For 18 crystals that contain gallium, we calculated the elastic constant C12 and minimum optical phonon frequency with PET-OMat-S as implemented in UPET 0.3.1.

| crystal | structure | C12 (GPa) | min. optical phonon at Γ (cm⁻¹) |
|---|---|---|---|
| GaTlAs2 | P4/mmm | 71.86 | −157 |
| Ga2O3 | P-3m1 | 201.61 | −112 |
| GaAg3Au3Sb | R3m | 106.07 | 16 |
| AlGa2Bi3 | P6_3mc | 25.11 | 19 |
| Ga2TlCuTe4 | I-42m | 31.25 | 20 |
| LaTiGa4 | P6/mmm | 58.58 | 22 |
| GaIn6SbAs6 | R3m | 30.96 | 24 |
| Ga4In2As3P3 | P3m1 | 38.32 | 31 |
| Ga2CuPt4Re | R-3m | 186.39 | 38 |
| RbGaCuN2 | P-4m2 | 36.50 | 44 |
| AlGaSbP3 | P3m1 | 42.03 | 44 |
| Sc3Ga5N8 | P3m1 | 100.18 | 46 |
| LaAl2Ga2 | P-3m1 | 32.20 | 52 |
| Ga2CuPt | P4/mmm | 118.29 | 61 |
| HfMn6Ga6 | P6/mmm | 78.64 | 64 |
| Mn3Zn2Ga | P4/mmm | 53.00 | 100 |
| Li3GaIn | R3m | 14.05 | 115 |
| Mn3Ga | Pm-3n | 94.08 | 120 |

For these crystals, knowing the minimum optical phonon frequency says little about the elastic constant C12. Across the table, the elastic constant C12 spans from 14.05 GPa for Li3GaIn up to 201.61 GPa for Ga2O3. A negative value in the phonon table stands for an imaginary frequency. Such a mode signals that this form of the structure is not stable.